Calculated longitudinal speed of sound and mean nearest-neighbour distance for 16 crystals that contain silver follow. Method: PET-OMAD-S, program: UPET.

```
crystal	structure	longitudinal speed of sound (km/s)	mean nearest-neighbour distance (Å)
AgPtMo2	Pmm2	5.275	2.700
AgIrRu2	Pmmm	5.155	2.628
Ag3Ir3W4Mo2	Pm	4.963	2.699
AlCuAg2	P4/mmm	4.415	2.750
GaAg2BSeS3	P1	4.394	2.135
Zn7Ag	P-6m2	4.318	2.686
ZnAg2SnS4	I-42m	4.271	2.392
AgPt3	Cu3Au type	4.025	2.784
ScAgTeS	Pmm2	4.011	2.549
Ag3As	Cu3Au type	3.818	2.887
K2InAgCl6	Fm-3m	3.759	2.749
Mg4Ag4Sb3As	P-43m	3.619	2.753
AgHF2	R-3m	3.499	1.468
Y2TlAg	Heusler	3.462	3.172
InAg3	Cu3Au type	3.448	2.928
ZnCuAgSnTe4	Aem2	3.318	2.602
```

No clear link between longitudinal speed of sound and mean nearest-neighbour distance appears in these data. At the top of the longitudinal speed of sound range is AgPtMo2 with 5.275 km/s. At the bottom is ZnCuAgSnTe4 with 3.318 km/s.